**Table of densities of states near the Fermi level for crystals that contain hafnium**

The table below lists the densities of states near the Fermi level of 7 crystals that contain hafnium, as I calculated them with PBE in ABINIT. I had relaxed the crystal structures with PBEsol before these calculations. The mean atomic mass in the table is not a calculated result. It follows from the formula.

| crystal | structure | mean atomic mass (u) | DOS within 0.2 eV of the Fermi level (states/eV per atom) |
|---|---|---|---|
| HfN | zinc blende | 96.25 | 0.32 |
| Hf2Ru3N5 | I4/mmm | 73.02 | 0.52 |
| HfMoC | P31m | 95.48 | 0.58 |
| HfVN2 | P-6m2 | 64.36 | 0.44 |
| Zr3Hf2N5 | I4/mmm | 70.07 | 0.32 |
| HfNb3WC5 | R3m | 70.11 | 0.31 |
| HfTi3Si4 | Pmmm | 54.30 | 0.53 |

Sorting the crystals by density of states near the Fermi level does not bring their mean atomic mass into any recognisable order. Of the crystals listed, HfMoC has the highest density of states near the Fermi level (0.58 states/eV per atom) and HfNb3WC5 the lowest density of states near the Fermi level (0.31 states/eV per atom).